Results for crystals that contain hafnium: mean nearest-neighbour distance and density

This table gives computed mean nearest-neighbour distance and density for 12 crystals that contain hafnium. The calculations used MACE-MPA-0 as implemented in MACE 0.3.16. The mean atomic mass is not a computed result. It follows directly from the chemical formula.

```
crystal,mean nearest-neighbour distance (Å),mean atomic mass (u),density (g/cm³)
SrHfO3 (Pnma),2.185,63,7.508
Hf3WO8 (P-4m2),2.075,71,10.592
HfSnSe4 (Imma),2.713,102,6.088
HfGe3 (I4/mmm),2.736,99,8.857
HfTiSi2 (Cmmm),2.625,71,7.262
ZrHf2SiO8 (Amm2),1.918,50,7.488
Zr3HfN4 (P-6m2),2.288,64,8.707
Hf3TiO8 (P-4m2),2.024,59,8.951
HfCo4Ge6 (I-42m),2.335,77,8.668
HfMnFe4O8 (F-43m),2.042,42,5.733
HfAl2PbO6 (R32),1.996,54,8.186
HfTi (C2),2.958,113,9.546
```

In most cases, the crystals with a larger mean nearest-neighbour distance also have a higher mean atomic mass. The trend does not hold for HfMnFe4O8 and HfAl2PbO6. HfMnFe4O8 has a mean nearest-neighbour distance of 2.042 Å, which is larger than the 1.996 Å of HfAl2PbO6. Its mean atomic mass of 42 u is still lower than the 54 u of HfAl2PbO6. Hf3WO8 and HfMnFe4O8 nearly match in mean nearest-neighbour distance (2.075 Å against 2.042 Å). In mean atomic mass they differ clearly (71 u against 42 u).